# Gap between filled and empty levels and maximum atomic spin moment of point defects in crystals that contain zinc

Below are 6 point defects in crystals that contain zinc with their gap between filled and empty levels and maximum atomic spin moment. We computed them with r2SCAN, using VASP 6.6.1.

```
crystal     crystal structure                                      defect  gap between filled and empty levels (eV)  max. spin moment of an atom (μB)
ZnS                    P6_3mc                  Re-doped, cell of 32 atoms                                       0.0                               0.6
MgZn3Cd2O6                 Cm  Cd vacancy (site 1 of 2), cell of 35 atoms                                       0.0                               0.4
ZnGeN2                 Pna2_1                  Au-doped, cell of 32 atoms                                       0.2                               0.4
ZnSe                 wurtzite                  Pt-doped, cell of 36 atoms                                       0.4                               0.9
Mg2ZnSe2S               I-4m2                                      20% As                                       0.7                               0.3
ZnSiN2                  I-42d                  Cu-doped, cell of 40 atoms                                       0.8                               0.5
```

We see no clear link between the gap between filled and empty levels and the maximum atomic spin moment here.